Mean nearest-neighbour distance, work function and density of states near the Fermi level: calculated values for films that contain germanium

Below are the mean nearest-neighbour distance, work function and density of states near the Fermi level of 16 films that contain germanium. Each value was computed with PBE in the unnamed plane-wave code.

```
crystal               crystal structure                     film  mean nearest-neighbour distance (Å)  work function (eV)  DOS within 0.2 eV of the Fermi level (states/eV per atom)
CoNi2PtSi6Ge2(11-20)                  –   8 Å, Pt at the surface                               2.3589               4.673                                                      0.195
VSiGe(110)                         F222                    6.1 Å                               2.4514               4.496                                                      0.594
Ti3Ni2IrGe6(110)                      –  10 Å, Ir at the surface                               2.4749               4.504                                                      0.640
TaPtWSi2Ge(100)                       –   8 Å, Pt at the surface                               2.6377               4.777                                                      0.667
HfTiSi2Ge2(110)                    F222                    6.5 Å                               2.5271               4.574                                                      0.484
Hf2W10Si15Ge3(010)                    –  12 Å, Hf at the surface                               2.5688               4.112                                                      0.680
TiNiGe2(110)                          –  10 Å, Ni at the surface                               2.4460               4.452                                                      0.655
Si3GeSnC3(11-20)                   P3m1                    6.8 Å                               1.9515               4.490                                                      0.181
Si2Ge5C3(11-20)                     R3m                    3.5 Å                               1.9501               4.688                                                      0.378
GePb4C3(11-20)                     P3m1                    5.9 Å                               2.0370               3.515                                                      0.351
NiPdSiGe(100)                         –   8 Å, Ge at the surface                               2.3522               4.582                                                      0.443
MnFeGe2(001)                       P2_1                    4.7 Å                               2.3972               4.482                                                      0.644
WMo3Si2Ge2(100)                       –   10 Å, W at the surface                               2.5193               4.357                                                      0.732
Al3Ru5Ge2(110)                        –  11 Å, Ge at the surface                               2.5941               4.657                                                      0.822
Si3Ge4SnPbC(010)                     Cm                    5.8 Å                               2.2965               4.484                                                      0.422
NiPtGe2(010)                     Pmn2_1                   11.2 Å                               2.4484               4.646                                                      0.377
```

Crystals with a larger mean nearest-neighbour distance tend to have a higher density of states near the Fermi level. Compare HfTiSi2Ge2(110) (mean nearest-neighbour distance 2.5271 Å, density of states near the Fermi level 0.484 states/eV per atom) with TiNiGe2(110) (mean nearest-neighbour distance 2.4460 Å, density of states near the Fermi level 0.655 states/eV per atom). The mean nearest-neighbour distance is larger for HfTiSi2Ge2(110), but the density of states near the Fermi level is lower, contrary to the tendency.